For 12 crystals that contain caesium I calculated the maximum zone-centre phonon frequency without LO shift, density and volume per atom with PET-OMat-S, using UPET. The results are in the table.

```
crystal             max. phonon at Γ, no LO shift (cm⁻¹)  density (g/cm³)  volume per atom (Å³)
CsAgMoS4 (F-43m)                                   482.7            2.455                44.920
Cs4NbBiBr12 (R-3m)                                 246.2            3.943                41.930
Cs2SnBr6 (Fm-3m)                                   195.6            4.001                39.838
Cs2SnI4Br2 (Imm2)                                  175.6            4.187                46.350
Cs3BiSbI9 (P3m1)                                   150.3            4.393                50.535
Cs2SnPbI6 (P4/mmm)                                 109.6            4.396                51.117
Cs2NaMoF6 (Fm-3m)                                  471.6            4.494                18.430
Cs3KAg2As2 (Pm)                                    199.7            4.499                37.063
CsLaAs (Imm2)                                      159.6            5.190                36.977
Cs4Ni3HgF12 (R-3m)                                 444.1            5.280                17.868
CsKCr4As4 (C2/m)                                   337.6            5.316                21.229
CsYAg8 (C2/m)                                      154.3            6.587                27.347
```

In terms of volume per atom, Cs2SnPbI6 was at the top with 51.117 Å³ and Cs4Ni3HgF12 at the bottom with 17.868 Å³. The volume per atom and the density tended to move in opposite directions: where the volume per atom was larger, the density was mostly lower.

One exception was Cs2SnPbI6: its volume per atom was larger than that of Cs4NbBiBr12 (51.117 Å³ against 41.930 Å³), yet its density was higher (4.396 g/cm³ against 3.943 g/cm³). Although the volume per atom was larger for Cs2SnPbI6, its density was higher than that of Cs4NbBiBr12. The mean atomic mass explained this: 135 u for Cs2SnPbI6 compared with 100 u for Cs4NbBiBr12. Since density is that mass over the volume per atom, the heavier atoms outweighed the extra volume. Taking only the 3 crystals that contain iodine, I got a mean volume per atom of 49.334 Å³. The others gave a mean of 31.734 Å³.